Density of states near the Fermi level and distance to the site's neighbours of point defects in crystals that contain sulfur from calculation

Listed below are 8 point defects in crystals that contain sulfur with their density of states near the Fermi level and distance to the site's neighbours, all calculated with GFN1-xTB in tblite.

| crystal | crystal structure | defect | DOS within 0.4 eV of the Fermi level (states/eV per atom) | mean distance to neighbours (Å) |
|---|---|---|---|---|
| NbS2 | – | Te-doped, sheet, cell of 36 atoms | 0.7 | 2.759 |
| TiS2 | – | 25% Al, sheet | 0.5 | 2.344 |
| Mo6SnS8 | R-3 | Cl-doped, cell of 30 atoms | 0.5 | 2.663 |
| TiS | WC type | Cl-doped, cell of 54 atoms | 3.0 | 2.824 |
| Nb3S4 | P6_3/m | Ti-doped, cell of 28 atoms | 1.0 | 2.594 |
| NbWS4 | – | 6.25% P, sheet | 0.6 | 2.442 |
| PtSeS | – | 8.33% As, sheet | 0.2 | 2.428 |
| ReWMo2S8 | – | 25% Nb, sheet | 0.1 | 2.424 |

At 3.0 states/eV per atom, the density of states near the Fermi level of Cl-doped TiS is the highest listed. ReWMo2S8 with 25% Nb sits at the other end with 0.1 states/eV per atom. Distance to the site's neighbours and density of states near the Fermi level tend to rise together here: where the distance to the site's neighbours is larger, the density of states near the Fermi level is usually higher too. Consider Cl-doped Mo6SnS8 and NbWS4 with 6.25% P. Although the distance to the site's neighbours of Cl-doped Mo6SnS8 is larger (2.663 Å against 2.442 Å), its density of states near the Fermi level is lower: 0.5 states/eV per atom against 0.6 states/eV per atom.